Table of density of states near the Fermi level and distance to the site's neighbours for point defects in crystals that contain germanium

Here are 7 point defects in crystals that contain germanium with their density of states near the Fermi level and distance to the site's neighbours, calculated with r2SCAN+D3(BJ)-ATM using the unnamed plane-wave code.

```
crystal	crystal structure	defect	DOS within 0.4 eV of the Fermi level (states/eV per atom)	mean distance to neighbours (Å)
Cu2GeSe3	Imm2	Bi-doped, cell of 30 atoms	0.24	2.61
Si5Ge2SnC4	P3m1	20% Ga	0.10	2.06
Si4GeC3	Amm2	Sn-doped, cell of 32 atoms	0.10	2.43
Si2GeSnC2	Imm2	Sb-doped, cell of 30 atoms	0.23	2.11
HfTiSi2Ge2	F222	12.5% Sc	0.32	2.78
V3Ge	Pm-3n	Ga-doped, cell of 32 atoms	1.21	2.65
Si3Ge2C	Cm	B-doped, cell of 36 atoms	0.06	1.68
```

Broadly speaking, a crystal with a higher density of states near the Fermi level also has a larger distance to the site's neighbours, but the pattern is not strict. Sb-doped Si2GeSnC2 and Sn-doped Si4GeC3 go the other way. The density of states near the Fermi level is 0.23 states/eV per atom for Sb-doped Si2GeSnC2 and 0.10 states/eV per atom for Sn-doped Si4GeC3, so higher for Sb-doped Si2GeSnC2, but the distance to the site's neighbours of Sb-doped Si2GeSnC2 is smaller, 2.11 Å against 2.43 Å.